Calculated bulk modulus and Grüneisen parameter of crystals that contain magnesium

For this numerical experiment the bulk modulus and Grüneisen parameter of 13 crystals that contain magnesium were calculated with PBEsol, using VASP, and the results are collected in the following table.

```
crystal,bulk modulus (GPa),Grüneisen parameter at 300 K
MgHgTeSe (R3m),42,0.378
MgCdTe2 (R3m),39,0.472
MgCdS2 (R3m),60,0.489
MgZnHgTe3 (P3m1),42,0.535
MgZnTe2 (R3m),42,0.642
Ba2Mg4Sb3As (Cm),41,1.249
SrCaMg4Sb4 (C2/m),42,1.251
Mg3As2 (C2/m),57,1.522
Mg4Cu4SnSb3 (P-43m),74,1.747
Mg4AgPd3Sb4 (P-43m),83,1.755
Mg2Cd (Cmcm),46,1.810
MgAlAg2 (Heusler),94,2.324
MgCdAg2 (Heusler),86,2.402
```

As a rule, though not without exceptions, the crystals with a higher bulk modulus are also those with a larger Grüneisen parameter. An exception to the trend appears when MgCdS2 is compared with SrCaMg4Sb4. The bulk modulus of MgCdS2, 60 GPa, is higher than that of SrCaMg4Sb4, 42 GPa, and still its Grüneisen parameter is smaller, 0.489 against 1.251. The 3 crystals that contain silver have a mean Grüneisen parameter of 2.160, while the remaining crystals average 1.010. The Grüneisen parameter spans a range from 0.378 for MgHgTeSe up to 2.402 for MgCdAg2.